Calculations with r2SCAN in the unnamed code give the surface energy relative to the bulk and H2 and electron affinity of 7 films that contain silicon. The table collects the results.

| crystal | crystal structure | film | surface energy against bulk and H2 (J/m²) | electron affinity (eV) |
|---|---|---|---|---|
| SiC(10-10) | P6_3mc | 5.4 Å, H-capped | -0.013 | 1.7 |
| SiGe(11-20) | wurtzite | 5.9 Å, H-capped | 0.237 | 2.8 |
| SiGe2Sn(100) | Pmn2_1 | 8.2 Å, H-capped | 0.281 | 3.3 |
| Si2Sn(101) | I4_1/amd | 4.0 Å, H-capped | 0.209 | 3.4 |
| SiSn(010) | Cm | 8.4 Å, H-capped | 0.211 | 3.5 |
| Si5C(100) | I-4m2 | 5.4 Å, H-capped | -0.271 | 3.8 |
| Si3Sn(010) | Fmm2 | 14.5 Å, H-capped | 0.320 | 3.8 |

At the top of the range lies Si3Sn(010), with a surface energy relative to the bulk and H2 of 0.320 J/m². At the bottom lies Si5C(100), with -0.271 J/m². Knowing the surface energy relative to the bulk and H2 of a crystal in this table does not tell us much about its electron affinity. Of the crystals listed, 4 contain tin. Their mean surface energy relative to the bulk and H2 is 0.255 J/m². The mean for the remainder is -0.016 J/m².